Numerical experiment: electron affinity, mean nearest-neighbour distance and surface energy of films that contain fluorine

For each of 12 films that contain fluorine, the electron affinity, mean nearest-neighbour distance and surface energy were calculated with PBE in Quantum ESPRESSO 7.5 and entered in the table below.

```
crystal          crystal structure    film  electron affinity (eV)  mean nearest-neighbour distance (Å)  surface energy (J/m²)
AlFeF5(100)                   Immm   7.2 Å                   4.512                                1.820                   0.54
HfAlN2F(11-20)               P-6m2   8.3 Å                   3.461                                1.865                   1.15
Li2HfF6(11-20)               P-31m   5.0 Å                   1.618                                1.939                   0.44
CaHfO2F2(11-20)                R3m   5.6 Å                   2.734                                2.070                   0.59
BiF3(100)                     Pnma   9.8 Å                   3.258                                2.185                   0.46
Ca2ClF3(11-20)                 R3m   5.9 Å                   1.566                                2.293                   0.50
CaF2(111)                 fluorite   6.3 Å                   1.505                                2.362                   0.37
SrCa2F6(110)                  Immm  13.0 Å                   1.383                                2.395                   0.34
PbF2(001)                     Pnma  15.7 Å                   2.117                                2.408                   0.16
Y2ClF(11-20)                   R3m   7.4 Å                   2.864                                2.443                   0.55
SrF2(111)                 fluorite  16.9 Å                   1.310                                2.518                   0.34
Cs4RbF5(010)                  C2/m   4.3 Å                   0.918                                2.713                   0.19
```

The electron affinity ranges from 0.918 eV for Cs4RbF5(010) to 4.512 eV for AlFeF5(100). Sorting the table by electron affinity shows the mean nearest-neighbour distance decreasing for the most part.

The tendency fails for Y2ClF(11-20) relative to Ca2ClF3(11-20): the electron affinity is larger for Y2ClF(11-20) (2.864 eV, as against 1.566 eV), whereas the mean nearest-neighbour distance is larger (2.443 Å, as against 2.293 Å). BiF3(100) and Li2HfF6(11-20) likewise depart from the tendency. With 3.258 eV against 1.618 eV, BiF3(100) has the larger electron affinity, but its mean nearest-neighbour distance (2.185 Å) is larger than that of Li2HfF6(11-20) (1.939 Å).